Here I collect 15 crystals that contain gallium together with their density of states near the Fermi level, mean nearest-neighbour distance and band gap. All values come from my own PBEsol calculations in the unnamed plane-wave code.

```
crystal	structure	DOS within 0.2 eV of the Fermi level (states/eV per atom)	mean nearest-neighbour distance (Å)	band gap (eV)
AlGaCO	P3m1	0.083	1.94	0.00
AlGa3Sb2N2	Cm	0.196	2.12	0.00
Mg3GaN	Pm-3m	0.295	2.31	0.00
Mn2GaCo4Si	R-3m	0.379	2.38	0.00
LaGa3Pd2	P6/mmm	0.405	2.72	0.00
GaIn	C2/m	0.408	2.96	0.00
GaIn3	Cmmm	0.436	3.05	0.00
SrZn3Ga	I4mm	0.436	2.69	0.00
YGaPt2	P6_3/mmc	0.498	2.69	0.00
GaAs	rock salt	0.543	2.65	0.00
GaFe6Sn	P-6m2	0.547	2.49	0.00
ScGa3C3	P-6m2	0.565	2.01	0.00
GaFe6Ge2	P-62m	0.869	2.43	0.00
Ti3Ga	Cu3Au type	0.935	2.81	0.00
Mn3Ga	Pm-3n	1.426	2.30	0.00
```

Knowing the mean nearest-neighbour distance of a crystal in this table tells us little about its density of states near the Fermi level. If we sort the table by mean nearest-neighbour distance, AlGaCO comes at one end with 1.94 Å and GaIn3 at the other with 3.05 Å. I would single out Mg3GaN and Mn3Ga: close in mean nearest-neighbour distance (2.31 Å, 2.30 Å), clearly apart in density of states near the Fermi level (0.295 states/eV per atom, 1.426 states/eV per atom).